The mean nearest-neighbour distance, Young's modulus and formation energy of crystals of three elements

This table collects calculated mean nearest-neighbour distance, Young's modulus and formation energy for 12 crystals of three elements. The calculations were carried out in VASP 6.6.1 with PBE+D3(BJ).

| crystal | mean nearest-neighbour distance (Å) | Young's modulus (GPa) | formation energy (eV/atom) |
|---|---|---|---|
| WPBr (R3m) | 2.50 | 121.6 | -0.17 |
| MoTeS (P6_3mc) | 2.52 | 108.3 | -0.60 |
| ZrTi2S6 (P-3m1) | 2.46 | 75.9 | -1.46 |
| ZrPtS4 (P3m1) | 2.47 | 67.8 | -1.04 |
| Hf2Se3S (P-3m1) | 2.62 | 65.3 | -1.43 |
| HfTiTe4 (P-3m1) | 2.81 | 63.8 | -0.75 |
| Sb4Te5Se (C2/m) | 3.01 | 62.2 | -0.15 |
| HfSnSe4 (P-3m1) | 2.70 | 55.1 | -0.85 |
| AlInTe2 (P-6m2) | 2.72 | 38.1 | -0.26 |
| Mg2SbI (R3m) | 2.76 | 23.3 | -0.49 |
| CdGeCl6 (R3) | 2.37 | 18.9 | -0.99 |
| HfSnCl8 (P2) | 2.39 | 16.2 | -1.48 |

Looking at the Young's modulus, the two ends of the range are WPBr at 121.6 GPa and HfSnCl8 at 16.2 GPa. Knowing the Young's modulus of a crystal in this table does not say much about its formation energy. Taking the 4 crystals that contain sulfur on their own gives a mean Young's modulus of 79.3 GPa, while the rest of the table averages 49.9 GPa.